In this exercise we work with 6 crystals that contain arsenic, whose minimum direct gaps were computed at the r2SCAN level in VASP. Structural relaxation was not part of these runs: it had been done before with PBEsol. Only the mean atomic mass was obtained without calculation, simply from the formula.

```
crystal        structure  mean atomic mass (u)  minimum direct gap (eV)
Al2GaIn3As3P3         Cm                  65.5                     1.52
Al3SbAsP              Cm                  51.4                     1.14
InAsO4            P3_121                  42.3                     3.10
Al6InAs2P5          Imm2                  41.5                     1.53
CdAs2O6            P-31m                  39.8                     3.15
Ca2As2O7            C2/m                  31.1                     4.14
```

The minimum direct gap ranges from 1.14 eV for Al3SbAsP up to 4.14 eV for Ca2As2O7. Mean atomic mass and minimum direct gap tend to move in opposite directions here, a higher mean atomic mass mostly coming with a smaller minimum direct gap. Compare Al2GaIn3As3P3 with Al3SbAsP. With 65.5 u against 51.4 u, Al2GaIn3As3P3 has the higher mean atomic mass, and still its minimum direct gap is larger: 1.52 eV against 1.14 eV.